We calculate the volume per atom and density of 8 crystals of space group P3m1 that contain oxygen with PBE, running VASP, and collect the results in this table. The mean atomic mass does not come from the calculations. It follows directly from the formula.

| crystal | mean atomic mass (u) | volume per atom (Å³) | density (g/cm³) |
|---|---|---|---|
| MgO | 20 | 12.17 | 2.8 |
| Zn2Ga2O3 | 45 | 14.81 | 5.1 |
| Cd2SO | 68 | 21.33 | 5.3 |
| Ga2SnO | 69 | 20.57 | 5.5 |
| Ga2Cd3O | 82 | 21.27 | 6.4 |
| NaTa3O3 | 88 | 12.56 | 11.6 |
| LaHfO | 111 | 21.50 | 8.6 |
| W2O | 128 | 14.88 | 14.3 |

The mean atomic mass and the density tend to rise together: a higher mean atomic mass usually comes with a higher density. LaHfO breaks the pattern relative to NaTa3O3. Its mean atomic mass is higher (111 u against 88 u), while its density is lower (8.6 g/cm³ against 11.6 g/cm³).

Although its atoms are heavier, LaHfO is less dense than NaTa3O3, because each atom takes up more room: 21.50 Å³ against 12.56 Å³. W2O has the highest density in the table, at 14.3 g/cm³, and MgO has the lowest, at 2.8 g/cm³.

As a rule, PBE slightly overestimates volumes, so the densities it gives are slightly too low.